**Table of lattice parameter a and band gap for crystals of space group Fmm2 that contain antimony**

Using VASP, the lattice parameter a and band gap of 8 crystals of space group Fmm2 that contain antimony were calculated with r2SCAN. The results are tabulated below.

<table>
<tr><th>crystal</th><th>a (Å)</th><th>band gap (eV)</th></tr>
<tr><td>Au12Sn3Sb</td><td>10.486</td><td>0.000</td></tr>
<tr><td>Au12Bi3Sb</td><td>9.102</td><td>0.000</td></tr>
<tr><td>In3Au12Sb</td><td>9.495</td><td>0.000</td></tr>
<tr><td>Au12Pb3Sb</td><td>9.111</td><td>0.000</td></tr>
<tr><td>Ga4GeSb2Te</td><td>8.587</td><td>0.376</td></tr>
<tr><td>Al2GaIn5Sb2P6</td><td>8.319</td><td>0.733</td></tr>
<tr><td>Al8SbAs4PN2</td><td>7.635</td><td>0.820</td></tr>
<tr><td>Al2Ga5InSb2P6</td><td>8.040</td><td>1.009</td></tr>
</table>

Averaged over the 3 crystals that contain phosphorus, the band gap is 0.854 eV. The remaining crystals average 0.075 eV. Where the lattice parameter a is larger, the band gap is usually smaller. One exception is given by Al2Ga5InSb2P6 and Al8SbAs4PN2, with values of lattice parameter a of 8.040 Å and 7.635 Å and values of band gap of 1.009 eV and 0.820 eV. Here the crystal with the larger lattice parameter a, Al2Ga5InSb2P6, has the larger band gap.

It is not shown by these calculations whether all of the crystals can be made. Some are known only on paper.